## Calculated Drude plasma energy and mean nearest-neighbour distance of crystals of space group P3m1

For 18 crystals of space group P3m1, the Drude plasma energy and mean nearest-neighbour distance were calculated with PBEsol using GPAW, and the results are collected below. The listed mean atomic mass derives from composition alone, not from the calculations.

```
crystal,mean atomic mass (u),Drude plasma energy (eV),mean nearest-neighbour distance (Å)
TaWN,126.3,7.3,2.1295
HfWN,125.4,5.1,2.1515
InAuPdGe,122.7,6.7,2.6327
NiIrRu2,113.3,6.7,2.5648
TaNbSi,100.6,5.0,2.5431
HfTaCN,96.4,3.9,2.2189
NbWC,96.3,5.7,2.1307
HfMoC,95.5,2.5,2.1694
Cu2AgRh,84.5,6.3,2.5723
HfWMoC3,82.4,5.2,2.1903
TiWN,81.9,5.4,2.0760
NiCuRu2,81.1,5.6,2.5192
GaCu,66.6,8.7,2.5407
HfTiCN,63.1,4.4,2.1903
TiCu,55.7,2.8,2.6322
NbCrC,52.3,4.1,2.0327
AlCoCu,49.8,4.9,2.4688
AlCu,45.3,7.0,2.5500
```

The highest Drude plasma energy in the table belongs to GaCu (8.7 eV), the lowest Drude plasma energy to HfMoC (2.5 eV). Knowing the Drude plasma energy of a crystal here says little about its mean nearest-neighbour distance. Grouping the crystals by whether they contain carbon gives a mean Drude plasma energy of 4.3 eV for the 6 that do and 6.0 eV for the others.